In this example we look at 6 films that contain palladium. For each of them the table gives the mean nearest-neighbour distance, surface energy and work function, all calculated with r2SCAN+rVV10 using the unnamed code.

| crystal | crystal structure | film | mean nearest-neighbour distance (Å) | surface energy (J/m²) | work function (eV) |
|---|---|---|---|---|---|
| NiPdSi2(100) | Pmn2_1 | 8.5 Å | 2.2920 | 1.918 | 4.851 |
| NiPdSiGe(001) | P2_1/m | 6.0 Å | 2.3392 | 1.627 | 4.641 |
| GaNiPdAs(010) | Pmn2_1 | 16.9 Å | 2.3935 | 1.635 | 4.983 |
| Cu4Pd(010) | I4/m | 7.3 Å | 2.5055 | 2.011 | 4.656 |
| PdRu3(111) | Cu3Au type | 4.4 Å | 2.5549 | 2.455 | 5.254 |
| AuPdSn8(010) | C222 | 5.8 Å | 2.7573 | 0.494 | 4.269 |

Reading down the column, we find that the work function is largest for PdRu3(111), at 5.254 eV, and smallest for AuPdSn8(010), at 4.269 eV. There is a clear trend between the surface energy and the work function. On the whole, the crystals with a higher surface energy also show a larger work function. We should not expect the rule to hold for every pair. For Cu4Pd(010) and GaNiPdAs(010), the surface energy values are 2.011 J/m² and 1.635 J/m², so Cu4Pd(010) has the higher one, but the work function values are 4.656 eV and 4.983 eV, and the work function of Cu4Pd(010) is smaller.